Volume per atom, density, density of states near the Fermi level and formation energy for a set of crystals that contain hafnium

The following 19 crystals that contain hafnium were calculated with PBEsol, using GPAW. For each crystal the table shows the volume per atom, density, density of states near the Fermi level and formation energy.

| crystal | structure | volume per atom (Å³) | density (g/cm³) | DOS within 0.2 eV of the Fermi level (states/eV per atom) | formation energy (eV/atom) |
|---|---|---|---|---|---|
| HfN | rock salt | 11.4 | 13.97 | 0.302 | -1.89 |
| Hf4CN2 | I-4m2 | 13.4 | 13.37 | 0.562 | -1.37 |
| ZrHf2TaN4 | I-4m2 | 11.2 | 12.65 | 0.349 | -1.70 |
| Hf2NbC2N | P3m1 | 11.6 | 11.61 | 0.265 | -1.16 |
| HfTaVC3 | P3m1 | 10.7 | 11.55 | 0.283 | -0.69 |
| HfW3Si5 | Cm | 14.7 | 10.91 | 0.381 | -0.31 |
| HfCo2Si | P4/mmm | 12.6 | 10.69 | 0.702 | -0.51 |
| HfTiMo2 | P2/m | 16.6 | 10.47 | 1.098 | 0.01 |
| ZrHf | P-3m1 | 22.1 | 10.27 | 0.913 | 0.01 |
| ZrHfCN | P4/mmm | 12.0 | 10.20 | 0.234 | -1.49 |
| ScHfNi4 | F-43m | 13.2 | 9.58 | 0.674 | -0.52 |
| HfTiC | R3m | 14.4 | 9.16 | 0.577 | -0.68 |
| Zr3Hf2Ga | P-6m2 | 21.2 | 9.13 | 0.874 | -0.12 |
| Hf3TiAlSi3 | Pm | 16.8 | 8.60 | 0.418 | -0.75 |
| Hf2NbNiSi4 | Pm | 15.5 | 8.34 | 0.441 | -0.58 |
| Zr2HfTaSi4 | Pmm2 | 17.0 | 7.99 | 0.480 | -0.52 |
| HfTi3N4 | Pm-3m | 10.0 | 7.87 | 0.409 | -1.86 |
| HfTiSi2 | Pmmm | 15.6 | 7.50 | 0.503 | -0.55 |
| HfTi8 | Amm2 | 17.0 | 6.09 | 0.956 | 0.02 |

- The density of states near the Fermi level is highest for HfTiMo2 (1.098 states/eV per atom) and lowest for ZrHfCN (0.234 states/eV per atom).
- Crystals with a higher density of states near the Fermi level mostly have a higher formation energy as well, though this is a tendency and not a strict rule.
- Compare Hf4CN2 with HfW3Si5. Although Hf4CN2 has the higher density of states near the Fermi level (0.562 states/eV per atom versus 0.381 states/eV per atom), its formation energy of -1.37 eV/atom is lower than the -0.31 eV/atom of HfW3Si5.
- Averaged over the 6 crystals that contain nitrogen, the density of states near the Fermi level is 0.353 states/eV per atom. For the remaining crystals the mean is 0.638 states/eV per atom.

These results do not establish that every crystal listed can be made. Some exist only as computed structures.